**The Young's modulus and transverse speed of sound of crystals that contain carbon**

Calculations with SevenNet-0 in SevenNet give the Young's modulus and transverse speed of sound for each of the 9 crystals that contain carbon in the table.

```
crystal   structure  Young's modulus (GPa)  transverse speed of sound (km/s)
HfV3CN3        P4mm                    100                             2.070
V6CN2         P-31m                    199                             3.474
TaVC           P3m1                    207                             2.726
ZrHfW2C4       C2/m                    238                             2.647
Zr5C2N3        C2/m                    307                             4.183
Ta2W3C5       P-6m2                    312                             2.818
Ge3C5         P-43m                    321                             4.689
Hf2Ta3C5       C2/m                    352                             3.140
HfTi2C3        Immm                    353                             4.248
```

The highest Young's modulus belongs to HfTi2C3, at 353 GPa. The lowest Young's modulus belongs to HfV3CN3, at 100 GPa. As a tendency, a higher Young's modulus goes with a higher transverse speed of sound. A few crystals may depart from it. Compare ZrHfW2C4 with V6CN2: the Young's modulus is higher for ZrHfW2C4 (238 GPa) than for V6CN2 (199 GPa), while the transverse speed of sound of ZrHfW2C4 (2.647 km/s) is lower than that of V6CN2 (3.474 km/s). This is an exception to the tendency. The comparison of Hf2Ta3C5 with Zr5C2N3 shows the same kind of departure. Although Hf2Ta3C5 has a higher Young's modulus than Zr5C2N3 (352 GPa versus 307 GPa), its transverse speed of sound is lower, 3.140 km/s as opposed to 4.183 km/s. The 3 crystals that contain vanadium have a mean Young's modulus of 169 GPa. For the others, the mean is 314 GPa. Hf2Ta3C5 and HfTi2C3 have nearly the same Young's modulus (352 GPa and 353 GPa), but clearly different values of transverse speed of sound: 3.140 km/s and 4.248 km/s.